Density of states near the Fermi level and maximum zone-centre phonon frequency without LO shift across crystals that contain carbon

Here are 7 crystals that contain carbon with their density of states near the Fermi level and maximum zone-centre phonon frequency without LO shift. The values come from PBEsol calculations run in the unnamed plane-wave code.

```
crystal   structure  DOS within 0.2 eV of the Fermi level (states/eV per atom)  max. phonon at Γ, no LO shift (cm⁻¹)
ZrHf3C4      P4/mmm                                                       0.14                                   623
HfSi3CN3       P4mm                                                       0.24                                   860
Zr2HfCN2     I4/mmm                                                       0.25                                   566
Zr2HfCN2       P3m1                                                       0.28                                   608
MoC2         P6_222                                                       0.36                                   703
VMoSiC         P3m1                                                       0.74                                   653
HfTaC          P3m1                                                       0.93                                   615
```

- The maximum zone-centre phonon frequency without LO shift ranges from 566 cm⁻¹ for Zr2HfCN2 (I4/mmm) up to 860 cm⁻¹ for HfSi3CN3.
- There's no clear trend linking the maximum zone-centre phonon frequency without LO shift to the density of states near the Fermi level among these crystals.
- Taking the 3 crystals that contain zirconium as one group, their mean maximum zone-centre phonon frequency without LO shift is 599 cm⁻¹, while the other crystals average 708 cm⁻¹.